### Computed change in volume per atom, distance to the site's neighbours and density of states near the Fermi level for a set of point defects in crystals that contain molybdenum

Using GPAW with PBE, I calculated the change in volume per atom, distance to the site's neighbours and density of states near the Fermi level of 9 point defects in crystals that contain molybdenum, and these are the values.

```
crystal  crystal structure                      defect  change in volume (%)  mean distance to neighbours (Å)  DOS within 0.4 eV of the Fermi level (states/eV per atom)
MoH               P4_2/mmc                     12.5% F                  6.68                            2.087                                                       0.49
MoSiGe                I4mm                    11.1% Cu                 −0.35                            2.659                                                       0.33
MoP                WC type                       25% S                  0.07                            2.462                                                       0.42
NbMoN2                P3m1                      25% Se                 14.82                            2.666                                                       0.51
Mo                     bcc                    6.25% Pb                  2.76                            2.834                                                       0.67
ScTaMo4              F-43m                       25% W                  0.53                            2.662                                                       0.55
MoP2                Cmc2_1  Sn-doped, cell of 36 atoms                  1.89                            2.434                                                       0.23
WMo                   Cmmm                      25% Nb                  1.42                            2.759                                                       0.50
MoSi2C3               P3m1                    12.5% Sb                  3.31                            2.095                                                       0.38
```

Most crystals with a higher density of states near the Fermi level also have a larger distance to the site's neighbours. MoH with 12.5% F and MoSiGe with 11.1% Cu go against this. MoH with 12.5% F has the higher density of states near the Fermi level of the two (0.49 states/eV per atom against 0.33 states/eV per atom), but its distance to the site's neighbours of 2.087 Å is smaller than the 2.659 Å of MoSiGe with 11.1% Cu. At the top of the range in density of states near the Fermi level is Mo with 6.25% Pb with 0.67 states/eV per atom, at the bottom Sn-doped MoP2 with 0.23 states/eV per atom.